For 9 crystals of space group P3m1, the table gives the density, volume per atom and formation energy as obtained from PBEsol calculations carried out with GPAW. Unlike the other columns, the mean atomic mass needs no calculation. It is fixed by the formula alone.

| crystal | mean atomic mass (u) | density (g/cm³) | volume per atom (Å³) | formation energy (eV/atom) |
|---|---|---|---|---|
| Ta3Si3Ge5C | 83.52 | 7.1 | 19.6 | 0.41 |
| Hf3V2 | 127.47 | 11.4 | 18.6 | 0.27 |
| CoCuPt | 105.85 | 13.9 | 12.6 | 0.05 |
| In3Cd5 | 113.31 | 8.3 | 22.6 | 0.04 |
| Al2NiCu | 44.05 | 5.6 | 13.1 | -0.10 |
| PdPtTe2Se2 | 119.11 | 9.2 | 21.6 | -0.38 |
| Zn2PCl | 49.30 | 3.7 | 21.9 | -0.42 |
| Pb3TeSeS | 143.37 | 8.2 | 28.9 | -0.47 |
| BaSrHgAs2 | 115.08 | 6.4 | 29.9 | -0.80 |

As a rule, though not always, a crystal with a higher formation energy has a smaller volume per atom. An exception is found in Ta3Si3Ge5C and CoCuPt, where the crystal with the higher formation energy, Ta3Si3Ge5C (0.41 eV/atom against 0.05 eV/atom), has the larger volume per atom, 19.6 Å³ against 12.6 Å³. The largest volume per atom in the table belongs to BaSrHgAs2 (29.9 Å³), the smallest to CoCuPt (12.6 Å³).